Static permittivity, longitudinal speed of sound, electronic permittivity and Young's modulus of crystals of two elements

Below are the static permittivity, longitudinal speed of sound, electronic permittivity and Young's modulus of 8 crystals of two elements. All values were calculated with r2SCAN using the unnamed code.

```
crystal    structure  static relative permittivity  longitudinal speed of sound (km/s)  electronic relative permittivity  Young's modulus (GPa)
BaSe       rock salt                          12.3                               3.762                              4.75                  57.38
PbF2        fluorite                          31.1                               3.744                              3.18                  66.66
GeO2          P3_121                           5.9                               4.270                              2.95                  67.01
CdF2        fluorite                           7.9                               4.994                              2.65                  94.34
ScN      zinc blende                          12.5                               7.946                              6.06                 130.33
HfO2        I4_1/amd                          12.7                               5.601                              3.87                 136.17
AlN      zinc blende                           8.0                              10.885                              4.26                 327.94
GeO2          rutile                          12.9                               8.500                              4.01                 372.44
```

Where the longitudinal speed of sound is higher, the Young's modulus is usually higher too. The trend does not hold for BaSe compared with PbF2. With 3.762 km/s against 3.744 km/s, BaSe has the higher longitudinal speed of sound, but its Young's modulus of 57.38 GPa is lower than that of PbF2, which is 66.66 GPa. The Young's modulus ranges from 57.38 GPa for BaSe up to 372.44 GPa for GeO2 (rutile).